The data cover 20 crystals of space group Amm2. Their formation energy and density were computed in VASP at the PBE level.

```
crystal,formation energy (eV/atom),density (g/cm³)
B4Sb3P,0.286,5.483
PdB3P3,0.092,3.363
Mg14HfSn,-0.004,2.932
Ta3Nb4W2Mo,-0.046,13.137
CsB2C6,-0.088,2.650
AlIn3Sb4,-0.122,5.113
LaCeNi5Cu5,-0.261,8.356
La2Al4Ni3Ag3,-0.393,6.667
Hf3Nb5C8,-0.774,9.722
Zr5HfTi4Si6,-0.852,5.899
Zr3HfSe8,-1.069,6.204
Cs2Y2Cd2TeSe5,-1.324,4.788
KScPb2O6,-1.430,6.160
CaSnSeO2,-1.432,4.936
Hf3Ti2NbN6,-1.576,10.260
Be3CdO4,-2.070,4.343
ScNbPb2O6,-2.320,7.484
Ba2NbBiO6,-2.410,6.352
Ba2NbSbO6,-2.434,5.756
Sr2NbInO6,-2.555,5.517
```

Ta3Nb4W2Mo has the highest density, with 13.137 g/cm³. CsB2C6 has the lowest, with 2.650 g/cm³. The formation energy and the density show no clear relation in this table. The 7 crystals that contain niobium have a mean density of 8.318 g/cm³. The other crystals have a mean of 5.146 g/cm³.

Calculations of this kind do not show whether all of these crystals can be made. Some of them exist only on paper.